## Table of surface energy and mean nearest-neighbour distance: films that contain niobium

Listed below are 11 films that contain niobium with their surface energy and mean nearest-neighbour distance. All values were calculated with MACE-MPA-0, using MACE 0.3.16.

| crystal | crystal structure | film | surface energy (J/m²) | mean nearest-neighbour distance (Å) |
|---|---|---|---|---|
| Zr2NbMoC4(010) | C2/m | 8.0 Å | 2.685 | 2.16 |
| TiNbO4(100) | Cmmm | 13.2 Å | 0.522 | 1.93 |
| NbN(11-20) | WC type | 5.9 Å | 2.380 | 2.12 |
| TaNbC(11-20) | P3m1 | 9.3 Å | 2.929 | 2.14 |
| NbW(100) | Cmme | 9.7 Å | 2.987 | 2.69 |
| Nb2AlC(10-10) | P6_3/mmc | 5.4 Å | 2.515 | 2.25 |
| NbW2Mo3(100) | C2/m | 9.5 Å | 3.786 | 2.68 |
| TaNbCS(010) | Imm2 | 7.9 Å | 1.575 | 2.26 |
| TaNbAg2O6(11-20) | R-3 | 5.5 Å | 0.388 | 1.94 |
| LiNbO3(10-11) | R-3 | 4.3 Å | 0.745 | 1.89 |
| Y2ScNbO7(010) | Cm | 14.4 Å | 1.251 | 1.98 |

On the whole, the surface energy is higher where the mean nearest-neighbour distance is larger. Not every pair follows the tendency. TaNbCS(010) has a larger mean nearest-neighbour distance than TaNbC(11-20) (2.26 Å and 2.14 Å), but its surface energy is lower (1.575 J/m² and 2.929 J/m²). Taking the 4 crystals that contain oxygen, the surface energy averages 0.726 J/m², against 2.694 J/m² for the remainder. The surface energy ranges from 0.388 J/m² for TaNbAg2O6(11-20) to 3.786 J/m² for NbW2Mo3(100).